### Computed Debye temperature, mean nearest-neighbour distance and bulk modulus of crystals that contain cadmium

This table covers 11 crystals that contain cadmium. The columns give Debye temperature, mean nearest-neighbour distance and bulk modulus, calculated with PET-OMat-S using UPET 0.3.1. The mean atomic mass column is derived from the formula alone.

| crystal | elastic Debye temperature (K) | mean nearest-neighbour distance (Å) | bulk modulus (GPa) | mean atomic mass (u) |
|---|---|---|---|---|
| Mg3Zn2CdS6 (P3m1) | 314.5 | 2.42 | 57.8 | 42.4 |
| CdS (P6_3mc) | 223.4 | 2.57 | 53.5 | 72.2 |
| AlCdAsSe (R3m) | 264.8 | 2.51 | 53.9 | 73.3 |
| Cd6SeS5 (Cm) | 211.9 | 2.58 | 51.4 | 76.1 |
| Mg3Zn2CdTe6 (P31m) | 187.9 | 2.74 | 36.1 | 90.1 |
| Cd6Te2SeS3 (P31m) | 180.4 | 2.63 | 43.9 | 92.1 |
| ZnCd7Se8 (P3m1) | 188.2 | 2.65 | 45.5 | 92.8 |
| Cd3TeSeS (P3m1) | 178.6 | 2.66 | 42.4 | 96.0 |
| CdAg2SiTe4 (Ama2) | 125.3 | 2.67 | 33.5 | 108.3 |
| Cd7Te5Se2 (R3m) | 163.4 | 2.79 | 36.6 | 113.1 |
| CdPb2Te3 (P-3m1) | 132.2 | 3.18 | 39.2 | 151.6 |

The highest Debye temperature belongs to Mg3Zn2CdS6. The lowest belongs to CdAg2SiTe4. The Debye temperature and the mean atomic mass tend to move in opposite directions. AlCdAsSe and CdS go against the tendency. The Debye temperature is higher for AlCdAsSe, at 264.8 K against 223.4 K. Its mean atomic mass is still higher, at 73.3 u against 72.2 u. The mean Debye temperature is 161.3 K among the 6 crystals that contain tellurium. It is 240.6 K among the others.